Density of states near the Fermi level, defect formation energy and maximum shift of a host atom of point defects in crystals that contain arsenic

Below are the density of states near the Fermi level, defect formation energy and maximum shift of a host atom of 6 point defects in crystals that contain arsenic. Each value was computed with PBEsol in the unnamed code.

\begin{tabular}{lrrrrr}
\hline
crystal & crystal structure & defect & DOS within 0.4 eV of the Fermi level (states/eV per atom) & defect formation energy (eV) & max. shift of a host atom (Å) \\
\hline
GeSnAsP & Cm & Sn-on-P antisite, cell of 36 atoms & 0.30 & 0.372 & 0.5 \\
ScIrAs & P-62m & Ir interstitial, cell of 28 atoms & 0.44 & 3.388 & 0.8 \\
CaFe2As2 & I4/mmm & C interstitial, cell of 26 atoms & 0.65 & 2.261 & 0.4 \\
LaRu2As2 & I4/mmm & Ru interstitial, cell of 26 atoms & 0.48 & 2.324 & 0.4 \\
Ti4As3 & I-43d & Ti interstitial, cell of 29 atoms & 0.72 & 4.967 & 0.3 \\
CeAs & rock salt & Ce vacancy, cell of 31 atoms & 4.04 & 1.895 & 0.0 \\
\hline
\end{tabular}

- No crystal in the table exceeds the maximum shift of a host atom of the Ir interstitial in ScIrAs, which is 0.8 Å, and none falls below that of the Ce vacancy in CeAs, which is 0.0 Å.
- As a rule, a larger maximum shift of a host atom goes with a lower density of states near the Fermi level, though not in every case.
- Compare the Ir interstitial in ScIrAs (maximum shift of a host atom 0.8 Å, density of states near the Fermi level 0.44 states/eV per atom) with the Sn-on-P antisite in GeSnAsP (maximum shift of a host atom 0.5 Å, density of states near the Fermi level 0.30 states/eV per atom). The maximum shift of a host atom is larger for the Ir interstitial in ScIrAs, but the density of states near the Fermi level is higher, contrary to the tendency.

Defect energies are for neutral defects, with atoms exchanged with the pure elements.